Below are LDA values of band gaps for 10 crystals of space group Fm-3m that contain oxygen, obtained with FLEUR. Geometries come from an earlier relaxation with PBEsol. The mean atomic mass is not a calculated result but follows from the formula.

```
crystal    band gap (eV)  mean atomic mass (u)
Ba2TaRuO6            0.0                    65
BaSrPb2O6            0.0                    74
Ca2ZrHfO6            3.4                    45
Ba2NbAlO6            3.1                    49
Ba2ZrHfO6            3.3                    64
TiSiPb2O6            1.7                    59
Ba2TaFeO6            0.0                    61
Ba2CaWO6             2.8                    59
BaSrW2O6             0.0                    69
Sr2ZrHfO6            3.4                    54
```

Ba2TaRuO6 and Ba2ZrHfO6 match closely in mean atomic mass, at 65 u and 64 u, yet their band gaps are 0.0 eV and 3.3 eV. Crystals with a higher mean atomic mass mostly have a smaller band gap. Counter to this, the band gap of Ba2ZrHfO6 (3.3 eV) is larger than that of TiSiPb2O6 (1.7 eV), although Ba2ZrHfO6 has the higher mean atomic mass (64 u against 59 u).